**Density, mean nearest-neighbour distance and density of states near the Fermi level across crystals that contain tungsten**

For 12 crystals that contain tungsten, the table gives the density, mean nearest-neighbour distance and density of states near the Fermi level as SCAN calculations in VASP yield them. The calculations play no part in the mean atomic mass, which the formula already gives.

\begin{tabular}{lrrrr}
\hline
crystal & density (g/cm³) & mean atomic mass (u) & mean nearest-neighbour distance (Å) & DOS within 0.2 eV of the Fermi level (states/eV per atom) \\
\hline
W2Mo (I4/mmm) & 16.561 & 154.54 & 2.72 & 0.456 \\
ZrW2 (cubic Laves) & 13.970 & 152.97 & 2.84 & 0.433 \\
Nb4W5 (P-3m1) & 14.402 & 143.42 & 2.72 & 0.498 \\
WMo (Cmme) & 14.967 & 139.90 & 2.72 & 0.486 \\
WAs2 (I4/mcm) & 11.233 & 111.23 & 2.56 & 0.510 \\
TaVWC2 (R3m) & 12.934 & 87.95 & 2.11 & 0.577 \\
Hf2RuWN4 (Pmmm) & 13.586 & 87.24 & 2.19 & 0.438 \\
W2MoSi4Ge2 (Fmm2) & 9.635 & 80.14 & 2.59 & 0.076 \\
NbWSi2Ge2 (P4mm) & 9.004 & 79.70 & 2.65 & 0.245 \\
La2WMoN6 (Pmm2) & 7.836 & 64.17 & 2.01 & 0.074 \\
TiAl6W (Cmmm) & 5.440 & 49.20 & 2.68 & 0.210 \\
VWO5 (I4mm) & 4.536 & 44.97 & 1.82 & 0.318 \\
\hline
\end{tabular}

Of all entries, ZrW2 shows the largest mean nearest-neighbour distance (2.84 Å), while VWO5 shows the smallest (1.82 Å). On the whole, the mean atomic mass grows with the mean nearest-neighbour distance: where the mean nearest-neighbour distance is larger, the mean atomic mass is mostly higher too. One exception involves TiAl6W and TaVWC2. Although TiAl6W has the larger mean nearest-neighbour distance, with 2.68 Å against 2.11 Å, its mean atomic mass of 49.20 u is lower than that of TaVWC2, 87.95 u.